**Calculated cohesive energies of crystals of two elements**

For 14 crystals of two elements, the cohesive energies were calculated with PBE+D3(BJ) using the unnamed code. The results are collected in the following table. Mean atomic masses are included for reference. They follow from the formula and are not outputs of the calculations.

```json
[
  {"crystal": "Ti3Al (P6_3/mmc)", "mean atomic mass (u)": 42.6, "cohesive energy (eV/atom)": 5.7},
  {"crystal": "BaF2 (P6_3/mmc)", "mean atomic mass (u)": 58.4, "cohesive energy (eV/atom)": 5.3},
  {"crystal": "Ge3Si (I4/mmm)", "mean atomic mass (u)": 61.5, "cohesive energy (eV/atom)": 3.9},
  {"crystal": "RuAl (CsCl type)", "mean atomic mass (u)": 64.0, "cohesive energy (eV/atom)": 6.2},
  {"crystal": "Mo2N (I4_1/amd)", "mean atomic mass (u)": 68.6, "cohesive energy (eV/atom)": 6.8},
  {"crystal": "CdS (Fm-3m)", "mean atomic mass (u)": 72.2, "cohesive energy (eV/atom)": 2.8},
  {"crystal": "YGa2 (AlB2 type)", "mean atomic mass (u)": 76.1, "cohesive energy (eV/atom)": 4.2},
  {"crystal": "SnCl (P6_3mc)", "mean atomic mass (u)": 77.1, "cohesive energy (eV/atom)": 3.1},
  {"crystal": "CdSe (Fm-3m)", "mean atomic mass (u)": 95.7, "cohesive energy (eV/atom)": 2.6},
  {"crystal": "ZrRu (CsCl type)", "mean atomic mass (u)": 96.1, "cohesive energy (eV/atom)": 7.7},
  {"crystal": "TaN (Fm-3m)", "mean atomic mass (u)": 97.5, "cohesive energy (eV/atom)": 8.0},
  {"crystal": "HgF (I4/mmm)", "mean atomic mass (u)": 109.8, "cohesive energy (eV/atom)": 2.1},
  {"crystal": "TaSe2 (P-3m1)", "mean atomic mass (u)": 113.0, "cohesive energy (eV/atom)": 5.7},
  {"crystal": "Hf2Si (I4/mcm)", "mean atomic mass (u)": 128.4, "cohesive energy (eV/atom)": 7.0}
]
```

The cohesive energy and the mean atomic mass do not appear to be related in any systematic way here. The highest cohesive energy in the table belongs to TaN (8.0 eV/atom), the lowest to HgF (2.1 eV/atom).